Calculated volume per atom and transverse speed of sound of crystals that contain zinc

The volume per atom and transverse speed of sound listed here for 18 crystals that contain zinc are calculated values. We obtained them with PET-OMat-S in UPET 0.3.1.

\begin{tabular}{lrr}
\hline
crystal & volume per atom (Å³) & transverse speed of sound (km/s) \\
\hline
ZnSiCS (R3m) & 14.236 & 4.70 \\
ZnAl2SnN4 (Pm) & 12.232 & 4.20 \\
ZnAlAsS (R3m) & 21.952 & 3.09 \\
Ti2ZnSi (Pmmm) & 14.971 & 2.92 \\
KZnF3 (cubic perovskite) & 14.094 & 2.92 \\
CeYZn2Cu2P4 (Pm) & 18.221 & 2.67 \\
HfZn2 (cubic Laves) & 16.523 & 2.51 \\
ZnCuS4 (P2\_1/c) & 17.168 & 2.44 \\
Na12Zn2SeS7 (P3m1) & 22.328 & 2.37 \\
Zn6Se5S (P31m) & 23.037 & 2.36 \\
Zn4TeSe3 (P-43m) & 25.085 & 2.24 \\
ZnCd3Se3S (R3m) & 27.265 & 1.90 \\
ZnCd9Hg2S12 (Cm) & 25.752 & 1.89 \\
Zn7Hg2Te6S3 (Cm) & 27.810 & 1.89 \\
ZnTe (zinc blende) & 29.543 & 1.85 \\
ZnCd5Se4S2 (P3m1) & 27.578 & 1.85 \\
ZnCdHgTe3 (Cc) & 34.101 & 1.59 \\
ZnAu2GeTe4 (I-4) & 30.971 & 1.59 \\
\hline
\end{tabular}

As a rule, the volume per atom is smaller where the transverse speed of sound is higher. This is a tendency, not a strict law. ZnAlAsS and HfZn2 go against this tendency. ZnAlAsS has the higher transverse speed of sound of the two (3.09 km/s against 2.51 km/s), yet its volume per atom (21.952 Å³) is larger than that of HfZn2 (16.523 Å³). The mean transverse speed of sound is 1.83 km/s among the 5 crystals that contain tellurium and 2.76 km/s among the others.